## Crystals of space group P-62m: minimum optical phonon frequencies

Using SevenNet with SevenNet-l3i5, we calculated the minimum optical phonon frequencies for 7 crystals of space group P-62m. The table shows what came out. Unlike the other columns, the mean atomic mass is not calculated here but taken from the formula.

\begin{tabular}{lrr}
\hline
crystal & mean atomic mass (u) & min. optical phonon at Γ (cm⁻¹) \\
\hline
NiPdGe & 79.2 & 73.9 \\
FeCuP & 50.1 & -105.4 \\
FePtAs & 108.6 & -63.9 \\
FePtSb & 124.2 & -31.8 \\
TiReSi & 87.4 & 84.4 \\
FePtP & 94.0 & -123.3 \\
Ta2NbP3 & 91.3 & 110.1 \\
\hline
\end{tabular}

Ta2NbP3 has the highest minimum optical phonon frequency here, 110.1 cm⁻¹, while FePtP has the lowest minimum optical phonon frequency, -123.3 cm⁻¹. Sorting by minimum optical phonon frequency leaves the mean atomic mass without a clear pattern. Replacing one element by heavier members of its group, FePtP -123.3 cm⁻¹, FePtAs -63.9 cm⁻¹, FePtSb -31.8 cm⁻¹, raises the minimum optical phonon frequency each time. Taking only the 4 crystals that contain iron, we get a mean minimum optical phonon frequency of -81.1 cm⁻¹. The other crystals give 89.5 cm⁻¹. Negative values in the phonon table should be read as imaginary frequencies, and any imaginary frequency tells us the structure is not stable in the form given here.